Crystals of four elements: elastic constant C33, Young's modulus and Poisson's ratio

The table below holds 11 crystals of four elements. Its columns give the elastic constant C33, Young's modulus and Poisson's ratio. The values come from calculations with SevenNet-l3i5 in SevenNet.

| crystal | structure | C33 (GPa) | Young's modulus (GPa) | Poisson's ratio |
|---|---|---|---|---|
| Zr2HfTiN4 | I-4m2 | 517.1 | 330 | 0.2874 |
| Ba2TaRuO6 | P4/mmm | 222.8 | 196 | 0.2976 |
| Ba2SrNb3O9 | P-3m1 | 244.2 | 195 | 0.3072 |
| FeCo6RuSi8 | R3 | 324.7 | 194 | 0.3387 |
| Al4SeCN2 | I-42m | 198.2 | 158 | 0.3055 |
| Li2TaNbO6 | R3 | 211.6 | 141 | 0.2844 |
| ScGa3Cu4O8 | P-3m1 | 446.9 | 137 | 0.3488 |
| ScGaBi2O6 | R3 | 141.8 | 124 | 0.2965 |
| Ga2In3AsP4 | R3m | 115.7 | 89 | 0.2540 |
| Ga2InSbAs2 | P3m1 | 81.8 | 55 | 0.2918 |
| Zn2CdHg3Se6 | P3m1 | 82.3 | 39 | 0.3595 |

The elastic constant C33 and the Young's modulus tend to go together. A higher elastic constant C33 mostly comes with a higher Young's modulus. ScGa3Cu4O8 and Ba2TaRuO6 do not fit the tendency. ScGa3Cu4O8 has a higher elastic constant C33 (446.9 GPa, against 222.8 GPa for Ba2TaRuO6). Its Young's modulus is lower all the same (137 GPa, against 196 GPa). Among the crystals that contain gallium, 4 in all, the mean Young's modulus is 101 GPa. Among the remaining ones it is 179 GPa.